### Calculated band gap and minimum optical phonon frequency of crystals that contain potassium

For 10 crystals that contain potassium, the band gap and minimum optical phonon frequency were calculated in VASP with PBE, and the table collects the results.

```
crystal,band gap (eV),min. optical phonon at Γ (cm⁻¹)
KIn2AsC (P4mm),0.0,57
K4ZnBiAs (R3m),0.5,28
KNbSe2 (P6_3/mmc),0.7,37
KAg2PS4 (I-42m),1.2,24
KLaTeS (R3m),1.8,83
KLaTi2O6 (Pmm2),2.1,71
KLiTe (P4/nmm),2.4,67
KScO2 (R-3m),3.6,119
KNa2Cl3 (Immm),4.9,62
KNaF2 (R-3m),5.9,124
```

Crystals with a larger band gap mostly had a higher minimum optical phonon frequency as well. A counterexample was KAg2PS4 compared with KIn2AsC. Its band gap of 1.2 eV exceeded the 0.0 eV of KIn2AsC, but its minimum optical phonon frequency of 24 cm⁻¹ was lower than the 57 cm⁻¹ of KIn2AsC. The lowest minimum optical phonon frequency in the table belonged to KAg2PS4 (24 cm⁻¹), the highest to KNaF2 (124 cm⁻¹). The calculations gave no answer on whether each of these crystals can be made. Some have been described only on paper.